## Computed minimum direct gap and ionisation energy of single layers

This page collects the minimum direct gap and ionisation energy of 9 single layers, as calculated with HSE06 in Quantum ESPRESSO. Before these calculations, all structures had been relaxed using PBEsol.

<table>
<tr><th>crystal</th><th>minimum direct gap (eV)</th><th>ionisation energy (eV)</th></tr>
<tr><td>TaRhS4</td><td>0.9</td><td>6.34</td></tr>
<tr><td>NbRhS4</td><td>0.9</td><td>6.36</td></tr>
<tr><td>BePS3</td><td>3.1</td><td>6.66</td></tr>
<tr><td>AlN</td><td>4.8</td><td>6.05</td></tr>
<tr><td>CdCl2</td><td>5.3</td><td>8.85</td></tr>
<tr><td>Cs2S</td><td>2.3</td><td>2.69</td></tr>
<tr><td>LiBr</td><td>6.6</td><td>8.12</td></tr>
<tr><td>CaMg2I6</td><td>4.7</td><td>7.00</td></tr>
<tr><td>MgI2</td><td>5.3</td><td>7.29</td></tr>
</table>

Of the crystals in the table, 4 contain sulfur. Their mean minimum direct gap is 1.8 eV, while that of the others is 5.3 eV. The minimum direct gap and the ionisation energy go roughly together in this table, in that a larger minimum direct gap usually comes with a higher ionisation energy. One exception is AlN against NbRhS4: AlN has the larger minimum direct gap (4.8 eV against 0.9 eV), yet its ionisation energy is lower, at 6.05 eV compared with 6.36 eV.